For 10 point defects in crystals that contain nitrogen, we calculated the distance to the site's neighbours, change in volume per atom and density of states near the Fermi level with PBEsol, using VASP. The results are collected in the table below.

| crystal | crystal structure | defect | mean distance to neighbours (Å) | change in volume (%) | DOS within 0.4 eV of the Fermi level (states/eV per atom) |
|---|---|---|---|---|---|
| ScTaN2 | P6_3/mmc | Y-doped, cell of 32 atoms | 2.28 | 1.555 | 0.046 |
| TaNb4N5 | P-6m2 | S-doped, cell of 40 atoms | 2.32 | 2.119 | 0.112 |
| Hf2CN | R-3m | 25% Ti | 2.20 | -4.348 | 0.255 |
| HfN | rock salt | Al-doped, cell of 32 atoms | 2.12 | -1.303 | 0.277 |
| ZrNb5CN5 | P3m1 | 20% O | 2.30 | 0.496 | 0.281 |
| Zr3Hf2CN4 | R-3m | 16.7% Ta | 2.21 | -1.273 | 0.295 |
| Zr2HfTiN4 | P2/m | C-doped, cell of 32 atoms | 2.23 | 0.528 | 0.343 |
| HfMoN2 | P-6m2 | 12.5% V | 2.14 | -0.749 | 0.441 |
| WMoN2 | P6_3/mmc | 25% O | 2.40 | 13.920 | 0.460 |
| Mn3AlN | Pm-3m | 12.5% C | 1.88 | 0.306 | 0.771 |

As a rule, the change in volume per atom tends to be larger where the distance to the site's neighbours is larger. An example that does not fit is Hf2CN with 25% Ti, whose distance to the site's neighbours (2.20 Å) is larger than that of Mn3AlN with 12.5% C (1.88 Å), although its change in volume per atom (-4.348 %) is smaller than that of Mn3AlN with 12.5% C (0.306 %). The distance to the site's neighbours ranges from 1.88 Å for Mn3AlN with 12.5% C to 2.40 Å for WMoN2 with 25% O.